The following 17 crystals that contain niobium were calculated with PET-OMat-S in UPET, and the table reports their bulk modulus, elastic constant C11, Poisson's ratio and density.

```
crystal	bulk modulus (GPa)	C11 (GPa)	Poisson's ratio	density (g/cm³)
NbMnSb2 (P-3m1)	87	119.49	0.26	7.75
YNbFe4 (F-43m)	117	173.61	0.32	7.74
Hf3Nb3SnSb (R3)	127	171.88	0.36	10.81
Ba2NbFeO6 (P4/mmm)	139	273.29	0.24	6.17
Ba2LuNbO6 (Fm-3m)	139	273.01	0.24	7.01
MgNbPt2 (P4/mmm)	158	290.31	0.27	13.03
NbFeBi (half-Heusler)	164	306.68	0.32	10.51
NbVWSi6 (I4mm)	178	268.42	0.21	6.64
NbNiRuSi2 (I-4m2)	189	244.78	0.35	7.30
TiTaNb2C2 (P3m1)	194	374.09	0.32	8.71
TaNb3Co8 (R3m)	207	365.51	0.27	10.19
NbMoSiC (P3m1)	218	286.03	0.31	7.16
Hf2Nb2RuN5 (R3m)	258	456.41	0.31	10.74
Nb2VCN2 (I4/mmm)	262	484.27	0.29	7.19
NbW8 (I4/mmm)	279	470.73	0.30	17.62
TaNb4N5 (I4/mmm)	289	444.16	0.36	9.36
Nb3VWC5 (R3m)	296	500.60	0.27	8.84
```

A higher bulk modulus usually goes with a higher elastic constant C11 in this table. The trend does not hold for NbNiRuSi2 and Ba2NbFeO6. Although the bulk modulus of NbNiRuSi2 is higher (189 GPa compared with 139 GPa), its elastic constant C11 of 244.78 GPa is lower than the 273.29 GPa of Ba2NbFeO6. Among the crystals listed, Nb3VWC5 has the highest bulk modulus, at 296 GPa, while NbMnSb2 has the lowest, at 87 GPa. Averaged over the 3 crystals that contain nitrogen, the bulk modulus is 270 GPa. The remaining crystals average 178 GPa.